Calculations with PBE+rVV10L in VASP 6.6.1 have given us the Fermi velocities of 8 crystals that contain germanium, which are set out in the table below. Before these calculations, the crystal structures had been relaxed with PBEsol. No calculation stands behind the mean atomic mass, which we obtained from the formula of each crystal.

```
crystal   structure  mean atomic mass (u)  mean Fermi velocity (×10⁵ m/s)
Si2GeC          R3m                  35.2                           8.236
Cr3Ge    Cu3Au type                  57.2                           2.331
Mn3Ge    Cu3Au type                  59.4                           1.942
Fe3Ge    Cu3Au type                  60.0                           2.500
Ni3Ge    Cu3Au type                  62.2                           1.641
MoGe2        I4/mmm                  80.4                           3.968
Ru3Ge    Cu3Au type                  94.0                           2.504
WGe2         I4/mmm                 109.7                           4.619
```

The Fermi velocity ranges from 1.641 ×10⁵ m/s for Ni3Ge up to 8.236 ×10⁵ m/s for Si2GeC. Knowing the mean atomic mass of a crystal in this table tells us little about its Fermi velocity.